A comparison of volume per atom and maximum atomic spin moment among crystals of space group P-3m1

For each of 9 crystals of space group P-3m1, we calculated the volume per atom and maximum atomic spin moment with PBEsol, using VASP.

| crystal | volume per atom (Å³) | max. spin moment of an atom (μB) |
|---|---|---|
| NiAg | 13.678 | 0.6 |
| NiPt | 13.094 | 0.8 |
| Co2Cu | 10.680 | 1.6 |
| AlCo | 12.738 | 1.8 |
| Ba3Ta2CoO9 | 13.337 | 2.6 |
| Fe2Pd | 12.723 | 2.7 |
| Mn3Ga2Co6Si | 11.014 | 2.7 |
| Fe3Co2Pd | 11.812 | 2.7 |
| NbCrSi4N6 | 8.953 | 2.9 |

Sorting the table by maximum atomic spin moment shows the volume per atom mostly decreasing as the maximum atomic spin moment increases. Fe2Pd goes against the trend when set beside Co2Cu. Its maximum atomic spin moment is larger, 2.7 μB against 1.6 μB, while its volume per atom is larger, 12.723 Å³ against 10.680 Å³. The largest volume per atom in the table, 13.678 Å³, is found for NiAg. At the other end, NbCrSi4N6 has the smallest volume per atom, 8.953 Å³.